All values in the table were calculated with PET-OMAD-S using UPET 0.3.1. They cover the maximum zone-centre phonon frequency without LO shift and formation energy of 16 crystals with the half-Heusler structure.

\begin{tabular}{lrr}
\hline
crystal & max. phonon at Γ, no LO shift (cm⁻¹) & formation energy (eV/atom) \\
\hline
LuHgSn & 124.32 & -0.38 \\
HfPdSi & 273.50 & -0.77 \\
YPtP & 224.49 & -1.08 \\
NbRhPb & 202.92 & -0.16 \\
LiZnP & 374.63 & -0.56 \\
LiZnN & 478.80 & -0.36 \\
ZrPdSn & 193.37 & -0.83 \\
LiMgSn & 373.85 & -0.13 \\
MgAgP & 221.35 & -0.18 \\
LiGaGe & 312.42 & -0.29 \\
InCuAu & 154.71 & 0.04 \\
ZnInGe & 134.01 & 0.18 \\
LiCdN & 334.02 & -0.02 \\
LiHgN & 287.46 & 0.26 \\
MgAgBi & 157.80 & -0.15 \\
HfPdSn & 186.19 & -0.76 \\
\hline
\end{tabular}

Of all entries, the formation energy is highest for LiHgN, at 0.26 eV/atom, and lowest for YPtP, at −1.08 eV/atom. Sorting by formation energy leaves the maximum zone-centre phonon frequency without LO shift without a recognizable pattern. Of the entries, 3 contain palladium. Their mean formation energy is −0.79 eV/atom, compared with −0.22 eV/atom for the remainder. LiZnN −0.36 eV/atom, LiCdN −0.02 eV/atom, LiHgN 0.26 eV/atom: with one element moving down its group, the formation energy grows at every step.